Calculation results for crystals that contain gallium, effective electron mass, volume per atom and minimum direct gap

Calculations with r2SCAN in VASP 6.6.1 gave the effective electron mass, volume per atom and minimum direct gap of 7 crystals that contain gallium. These values are collected in the table.

```json
[
  {"crystal": "GaN", "structure": "rock salt", "electron mass (mₑ)": 0.240, "volume per atom (Å³)": 9.42, "minimum direct gap (eV)": 3.34},
  {"crystal": "NbGaO4", "structure": "P2/c", "electron mass (mₑ)": 1.076, "volume per atom (Å³)": 10.64, "minimum direct gap (eV)": 3.70},
  {"crystal": "YScGaN3", "structure": "C2/m", "electron mass (mₑ)": 0.401, "volume per atom (Å³)": 12.06, "minimum direct gap (eV)": 1.50},
  {"crystal": "AlGa3TlP5", "structure": "R3m", "electron mass (mₑ)": 0.115, "volume per atom (Å³)": 21.60, "minimum direct gap (eV)": 0.98},
  {"crystal": "Ga6SbAs5", "structure": "P31m", "electron mass (mₑ)": 0.055, "volume per atom (Å³)": 23.69, "minimum direct gap (eV)": 0.55},
  {"crystal": "AlGa4InAs6", "structure": "P3m1", "electron mass (mₑ)": 0.053, "volume per atom (Å³)": 23.72, "minimum direct gap (eV)": 0.54},
  {"crystal": "Ga3SbAsP", "structure": "Imm2", "electron mass (mₑ)": 0.063, "volume per atom (Å³)": 23.78, "minimum direct gap (eV)": 0.66}
]
```

The volume per atom is largest for Ga3SbAsP and smallest for GaN. The values are 23.78 Å³ and 9.42 Å³. Crystals with a larger minimum direct gap mostly have a smaller volume per atom. Check NbGaO4 and GaN for yourself. NbGaO4 has the larger minimum direct gap (3.70 eV, against 3.34 eV for GaN), yet its volume per atom (10.64 Å³) is larger than that of GaN (9.42 Å³). Of the crystals listed, 3 contain arsenic. Their volume per atom averages 23.73 Å³, against 13.43 Å³ for the others.